Each row gives one of 10 films with (11-20) faces, with the surface energy and work function calculated with PBEsol in GPAW.

| crystal | crystal structure | film | surface energy (J/m²) | work function (eV) |
|---|---|---|---|---|
| CoNiMoSi3(11-20) | R3m | 5.7 Å | 2.15 | 4.633 |
| VN(11-20) | wurtzite | 4.5 Å | 1.59 | 3.852 |
| LaYAl6(11-20) | P-6m2 | 6.4 Å | 1.34 | 3.612 |
| HfWN2(11-20) | P-6m2 | 4.4 Å | 2.85 | 4.076 |
| Ag2PdSn(11-20) | P3m1 | 6.1 Å | 0.85 | 4.344 |
| LuZrHf2(11-20) | P-6m2 | 4.8 Å | 1.73 | 3.297 |
| CoAgO2(11-20) | R-3m | 4.3 Å | 1.60 | 4.632 |
| YZrHCl(11-20) | R3m | 3.5 Å | 1.06 | 3.025 |
| PtSn(11-20) | NiAs type | 6.2 Å | 1.20 | 4.671 |
| NiTe2(11-20) | CdI2 type | 9.6 Å | 0.73 | 4.699 |

Of the crystals listed, HfWN2(11-20) has the highest surface energy, at 2.85 J/m², and NiTe2(11-20) the lowest, at 0.73 J/m². The surface energy does not follow the work function in any clear way here. For CoNiMoSi3(11-20) and PtSn(11-20), the work function is close, at 4.633 eV and 4.671 eV. The surface energy, at 2.15 J/m² and 1.20 J/m², is not.